A table of band gap and ionisation energy for sheets that contain indium

For this part of the report we calculated the band gap and ionisation energy of 8 sheets that contain indium using HSEsol in VASP, and the results are collected in the table. The structures we used were relaxed beforehand with a different method, PBEsol.

| crystal | band gap (eV) | ionisation energy (eV) |
|---|---|---|
| InBr3 | 4.22 | 8.17 |
| InBiBr6 | 3.89 | 7.78 |
| InS | 2.86 | 7.01 |
| In2SeS | 2.60 | 6.75 |
| In2S3 | 2.65 | 6.51 |
| InTe | 2.36 | 5.97 |
| In2Sb6Te5Se6S | 0.89 | 5.67 |
| InF | 2.36 | 5.19 |

When we compare the band gap with the ionisation energy, we see that a larger band gap usually comes with a higher ionisation energy. One case that goes against this is In2S3 compared with In2SeS. With a band gap of 2.65 eV against 2.60 eV, In2S3 has the larger band gap, but its ionisation energy of 6.51 eV is lower than the 6.75 eV of In2SeS. InBr3 comes out with the highest ionisation energy in the table, 8.17 eV, while InF has the lowest, 5.19 eV.